# Table of minimum optical phonon frequency and volume per atom for crystals of space group Ama2 that contain tin

What follows is a table of minimum optical phonon frequency and volume per atom for 7 crystals of space group Ama2 that contain tin, computed with MACE-MPA-0 in MACE 0.3.16.

\begin{tabular}{lrr}
\hline
crystal & min. optical phonon at Γ (cm⁻¹) & volume per atom (Å³) \\
\hline
VCr2Sn & -32 & 14.849 \\
VMn2Sn & 27 & 14.965 \\
VFe2Sn & 33 & 14.337 \\
VCu2Sn & 66 & 14.924 \\
NiCu2Sn & 77 & 13.883 \\
Mn2FeSn & 80 & 14.174 \\
Ni2CuSn & 82 & 13.357 \\
\hline
\end{tabular}

Of the crystals in the table, VMn2Sn has the largest volume per atom (14.965 Å³) and Ni2CuSn the smallest volume per atom (13.357 Å³). As a rough guide, the crystals whose volume per atom is larger are mostly the ones whose minimum optical phonon frequency is lower. Compare VMn2Sn with VCr2Sn: the volume per atom is 14.965 Å³ for VMn2Sn and 14.849 Å³ for VCr2Sn, so VMn2Sn has the larger volume per atom. Even so, its minimum optical phonon frequency of 27 cm⁻¹ is higher than the -32 cm⁻¹ of VCr2Sn. Averaged over the 4 crystals that contain vanadium, the volume per atom is 14.769 Å³. For the remaining crystals the mean is 13.805 Å³.

In the phonon table, a negative frequency is how an imaginary frequency is listed. An imaginary frequency means that the structure is not stable in this form.